We calculate the maximum zone-centre phonon frequency without LO shift, density, mean nearest-neighbour distance and minimum optical phonon frequency of 7 crystals that contain gold with MACE-MPA-0 in MACE and collect the values in the table below.

| crystal | max. phonon at Γ, no LO shift (cm⁻¹) | density (g/cm³) | mean nearest-neighbour distance (Å) | min. optical phonon at Γ (cm⁻¹) |
|---|---|---|---|---|
| MgAu2GeS4 (I-42m) | 298.76 | 5.7 | 2.362 | -29.9 |
| FeCo2Ni4Au (Pmm2) | 240.32 | 10.4 | 2.515 | 101.6 |
| Hf4Al6AgAu (C2/m) | 407.78 | 9.3 | 2.781 | 63.3 |
| AuPd2Sn (P4/mmm) | 170.56 | 12.5 | 2.849 | 49.1 |
| CuAu7 (Fm-3m) | 151.32 | 17.1 | 2.912 | 36.8 |
| Au5Sn (R32) | 120.20 | 16.1 | 2.958 | 29.1 |
| InAu6Sn (P4/mmm) | 115.27 | 15.2 | 2.996 | 27.6 |

In most pairs of crystals, the one with the higher maximum zone-centre phonon frequency without LO shift has the smaller mean nearest-neighbour distance. Hf4Al6AgAu and MgAu2GeS4 go against this tendency: Hf4Al6AgAu has the higher maximum zone-centre phonon frequency without LO shift (407.78 cm⁻¹ against 298.76 cm⁻¹), yet its mean nearest-neighbour distance is larger (2.781 Å against 2.362 Å). Some frequencies in the table carry a minus sign. The sign stands for an imaginary frequency, and an imaginary frequency means that this form of the structure is not stable.